## Computed volume per atom, formation energy and density of states near the Fermi level in crystals that contain sulfur

Here you find 16 crystals that contain sulfur with their volume per atom, formation energy and density of states near the Fermi level, all calculated with optB88-vdW using CP2K.

```
crystal     structure  volume per atom (Å³)  formation energy (eV/atom)  DOS within 0.2 eV of the Fermi level (states/eV per atom)
Ti2CS        P6_3/mmc                12.586                      -1.466                                                       0.28
Hf2CS        P6_3/mmc                14.909                      -1.576                                                       0.17
NbS           WC type                16.025                      -1.084                                                       0.65
PtS2         P6_3/mmc                18.827                      -0.019                                                       0.68
TaPt2S6          C2/m                19.633                      -0.752                                                       0.53
NbWSeS3          P3m1                19.730                      -1.051                                                       0.47
TaPtS4           P2/m                20.267                      -0.813                                                       0.58
WSnS4            P3m1                21.092                      -0.524                                                       0.26
TaSeS             R3m                21.246                      -1.076                                                       0.82
Pt3Se5S          P3m1                21.340                      -0.391                                                       0.15
Al3AsSeS2          Cm                21.668                      -0.500                                                       0.37
ZnGeS2           P4mm                21.803                      -0.312                                                       0.14
TaMoTe2S2        P3m1                23.030                      -0.668                                                       0.58
GaAuTeS          Fmmm                23.698                      -0.002                                                       0.72
GeBiSbS4          R3m                23.762                      -0.125                                                       0.49
Hg5Te2SeS2       I4mm                25.961                      -0.036                                                       0.50
```

As a rule, where the volume per atom is larger, the formation energy is higher too. Among the exceptions I count TaMoTe2S2 and PtS2. Here the crystal with the larger volume per atom, TaMoTe2S2 (23.030 Å³ against 18.827 Å³), has the lower formation energy (-0.668 eV/atom against -0.019 eV/atom).